# Volume per atom, formation energy and density in crystals that contain aluminium

The table below lists the volume per atom, formation energy and density of 11 crystals that contain aluminium. I calculated all values with r2SCAN in the unnamed code.

| crystal | volume per atom (Å³) | formation energy (eV/atom) | density (g/cm³) |
|---|---|---|---|
| Al2In4Sb5P (P3m1) | 31.60 | -0.2406 | 5.05 |
| Al3Ga4Sb7 (R3m) | 29.11 | -0.2431 | 4.94 |
| Al2Ga4Sb3As3 (P3m1) | 25.80 | -0.3519 | 4.95 |
| MgAl2As2 (R-3m) | 21.41 | -0.4811 | 3.54 |
| ZnAlCuAs2 (Pmmm) | 19.52 | 0.1346 | 5.20 |
| AlGa2Ag3S6 (P31m) | 18.71 | -0.6242 | 5.05 |
| Al4Ga2In2As5N3 (Pm) | 18.66 | -0.4168 | 4.97 |
| Al2Re (P6_3/mmc) | 16.34 | 0.2337 | 8.14 |
| TiAl2NiCu4 (Pmmm) | 12.69 | -0.1562 | 6.78 |
| YScAlN3 (Imm2) | 11.60 | -1.6415 | 4.84 |
| Sc4AlN5 (I4/mmm) | 10.86 | -1.9659 | 4.23 |

If I sort the table by formation energy, Al2Re comes out on top at 0.2337 eV/atom and Sc4AlN5 at the bottom at -1.9659 eV/atom. Crystals with a higher formation energy mostly turn out to have a higher density as well. Al3Ga4Sb7 and AlGa2Ag3S6 break the pattern. With -0.2431 eV/atom, Al3Ga4Sb7 has the higher formation energy (against -0.6242 eV/atom for AlGa2Ag3S6), while its density of 4.94 g/cm³ is lower than the 5.05 g/cm³ of AlGa2Ag3S6.